The table lists the defect formation energy and maximum shift of a host atom of 11 point defects in crystals that contain scandium, all calculated with LDA in VASP.

```
crystal    crystal structure                                               defect  defect formation energy (eV)  max. shift of a host atom (Å)
ScBe5                 P6/mmm                     N interstitial, cell of 37 atoms                          −1.0                            0.2
YSc4InN6                Cmmm            N vacancy (site 2 of 4), cell of 23 atoms                           2.3                            0.1
Li5ScTeN2             P4/mmm          Li vacancy (10-fold site), cell of 35 atoms                           2.8                            0.1
ScN                rock salt                     N interstitial, cell of 33 atoms                           3.6                            0.6
ScAl5N6                   R3            N vacancy (site 2 of 4), cell of 23 atoms                           5.5                            0.1
ScZnGaO4                 R3m  O vacancy (next to 1 Ga and 3 Sc), cell of 27 atoms                           5.7                            0.9
ScZnAlO4                Imma                  Zn-on-Sc antisite, cell of 28 atoms                           6.8                            0.0
ScAlInN3                P3m1                         Al vacancy, cell of 23 atoms                           7.8                            0.2
YSc2N3                P4/mmm                          Y vacancy, cell of 47 atoms                           9.4                            0.1
YSc5N6                 P-3m1           Sc vacancy (site 2 of 3), cell of 35 atoms                          10.2                            0.2
ScAlO3                   R-3                         Sc vacancy, cell of 39 atoms                          13.4                            0.2
```

In these data, the maximum shift of a host atom does not follow the defect formation energy in any clear way. The Sc vacancy in ScAlO3 reaches the highest defect formation energy in the table (13.4 eV), while the N interstitial in ScBe5 has the lowest (−1.0 eV). Crystals that contain aluminium (4 in the table) reach a mean defect formation energy of 8.4 eV, compared with 4.7 eV for the rest.

Each defect is neutral, and its energy assumes atoms are exchanged with the pure elements.